### Density, mean nearest-neighbour distance and c-axis Drude plasma energy across crystals that contain lutetium, as calculated

Each of the 6 crystals that contain lutetium in this table has its density, mean nearest-neighbour distance and c-axis Drude plasma energy from a PBEsol calculation run in VASP 6.6.1.

```
crystal,density (g/cm³),mean nearest-neighbour distance (Å),c-axis Drude plasma energy (eV)
LuB2 (P6/mmm),10.0,2.11,5.658
LuFe2Si2 (I4/mmm),8.1,2.39,4.909
LuRu2Si2 (I4/mmm),9.0,2.50,5.456
LuIr2Si2 (I4/mmm),12.9,2.51,5.540
LuAuSn (P6_3mc),12.3,2.81,1.398
Lu3Sb2S (P-3m1),9.2,2.86,2.602
```

Across the table, c-axis Drude plasma energies run from 1.398 eV for LuAuSn to 5.658 eV for LuB2. Sorting the table by mean nearest-neighbour distance reveals a broad trend: crystals with a larger mean nearest-neighbour distance mostly have a lower c-axis Drude plasma energy. One pair that goes against it is LuIr2Si2 and LuFe2Si2. Although LuIr2Si2 has the larger mean nearest-neighbour distance, 2.51 Å compared with 2.39 Å, its c-axis Drude plasma energy of 5.540 eV is higher than the 4.909 eV of LuFe2Si2. Those that contain silicon, 3 in all, reach a mean c-axis Drude plasma energy of 5.302 eV, while the remaining crystals average 3.219 eV.